We calculated the shear modulus, maximum zone-centre phonon frequency without LO shift and bulk modulus of 14 crystals of space group C2/m that contain oxygen with PBEsol as implemented in the unnamed code, and the table that follows reports the values obtained.

```
crystal     shear modulus (GPa)  max. phonon at Γ, no LO shift (cm⁻¹)  bulk modulus (GPa)
SiSn3O8                   105.6                                   775                 206
Ca2Nb2O7                   29.8                                   865                  92
Sr2Nb2O7                   23.4                                   852                  83
Cd2Ag3BiO6                 21.5                                   556                 101
SrW2O6                     48.4                                   763                 110
Ba2Nb2O7                   15.5                                   880                  53
YGaO3                      54.3                                   667                 151
Sr4TiSnO8                  66.2                                   788                 128
LiCu7O4                     8.1                                   749                 110
BaW2O6                     42.2                                   754                 104
Na2GaCoO4                  86.6                                   566                 137
Sr4TaRhO8                  76.0                                   851                 139
Ba3MoO6                    21.7                                   747                  98
Ce3HfO8                    85.2                                   581                 207
```

The bulk modulus and the shear modulus broadly rise together: crystals whose bulk modulus is higher usually also have a higher shear modulus. One pair that departs from this trend is LiCu7O4 and Ca2Nb2O7. Although the bulk modulus of LiCu7O4 is higher (110 GPa compared with 92 GPa), its shear modulus of 8.1 GPa is lower than the 29.8 GPa found for Ca2Nb2O7. The bulk modulus spans a range from 53 GPa for Ba2Nb2O7 up to 207 GPa for Ce3HfO8.